## Computed maximum atomic spin moment, surface energy and density of states near the Fermi level of films that contain cobalt

Here we look at 11 films that contain cobalt. For each one the table gives maximum atomic spin moment, surface energy and density of states near the Fermi level, calculated with PBE using Quantum ESPRESSO 7.5.

| crystal | crystal structure | film | max. spin moment of an atom (μB) | surface energy (J/m²) | DOS within 0.2 eV of the Fermi level (states/eV per atom) |
|---|---|---|---|---|---|
| CoNiPt2(110) | Pmmm | 6.5 Å | 2.13 | 1.72 | 1.339 |
| CoPd(001) | Fd-3m | 7.5 Å | 2.05 | 1.66 | 1.275 |
| CoNiCu(11-20) | P3m1 | 5.0 Å | 1.95 | 2.07 | 1.174 |
| CoNiRu(11-20) | P3m1 | 5.2 Å | 1.89 | 2.40 | 1.677 |
| FeCoB2(010) | P2_1/m | 9.0 Å | 1.88 | 3.03 | 0.635 |
| Co3Ir2(001) | Immm | 19.4 Å | 1.78 | 2.72 | 1.382 |
| Co3Cu2(001) | Immm | 19.0 Å | 1.76 | 1.73 | 1.007 |
| CoCu2(001) | I4/mmm | 22.5 Å | 1.73 | 1.53 | 0.859 |
| CoNiCuSn(010) | P2_1/m | 6.4 Å | 1.60 | 1.15 | 0.990 |
| TiCo2Sn(110) | Heusler | 8.6 Å | 0.88 | 1.60 | 0.721 |
| LaCoSi(100) | P4/nmm | 10.1 Å | 0.00 | 1.12 | 0.561 |

For the maximum atomic spin moment, the two ends of the range are CoNiPt2(110) and LaCoSi(100). CoNiPt2(110) sits at the top with 2.13 μB, and LaCoSi(100) sits at the bottom with 0.00 μB. Compare the columns for maximum atomic spin moment and density of states near the Fermi level. Where the maximum atomic spin moment is larger, the density of states near the Fermi level is mostly higher too. The tendency does not hold everywhere. Take CoNiCu(11-20) and Co3Ir2(001). The maximum atomic spin moment of CoNiCu(11-20) is 1.95 μB and that of Co3Ir2(001) is 1.78 μB, so CoNiCu(11-20) has the larger maximum atomic spin moment. Even so, the density of states near the Fermi level of CoNiCu(11-20) is lower than that of Co3Ir2(001), 1.174 states/eV per atom compared with 1.382 states/eV per atom. Compare CoNiRu(11-20) with FeCoB2(010). With a maximum atomic spin moment of 1.89 μB and 1.88 μB, the two are close. With a density of states near the Fermi level of 1.677 states/eV per atom and 0.635 states/eV per atom, they are not.